Calculations with PBE in the unnamed plane-wave code provide the density and volume per atom of 13 crystals of space group Cmcm, which are set out in the table below. It should be kept in mind that the mean atomic mass is determined by the formula and is not an outcome of the calculations.

| crystal | density (g/cm³) | volume per atom (Å³) | mean atomic mass (u) |
|---|---|---|---|
| BeC | 2.6 | 6.60 | 10.51 |
| SiCN | 3.5 | 8.64 | 18.03 |
| MnAl2B3 | 4.2 | 9.27 | 23.56 |
| MgC | 2.9 | 10.41 | 18.16 |
| Cu | 8.4 | 12.56 | 63.55 |
| Al6Ru | 3.9 | 15.89 | 37.57 |
| Re | 19.4 | 15.98 | 186.21 |
| CaC | 2.6 | 16.38 | 26.04 |
| Al | 2.6 | 17.34 | 26.98 |
| Zr | 6.5 | 23.38 | 91.22 |
| SiCl | 1.8 | 28.97 | 31.77 |
| Hg | 10.6 | 31.57 | 200.59 |
| CsAg | 4.4 | 45.59 | 120.39 |

There is a general tendency for the volume per atom to increase along with the mean atomic mass: a higher mean atomic mass usually goes together with a larger volume per atom. An exception can be seen in Re compared with SiCl, since Re has a higher mean atomic mass (186.21 u as opposed to 31.77 u) but a smaller volume per atom (15.98 Å³ as opposed to 28.97 Å³). The series BeC 6.60 Å³, MgC 10.41 Å³, CaC 16.38 Å³ replaces one element by its heavier counterparts in the same group, and with each replacement the volume per atom increases.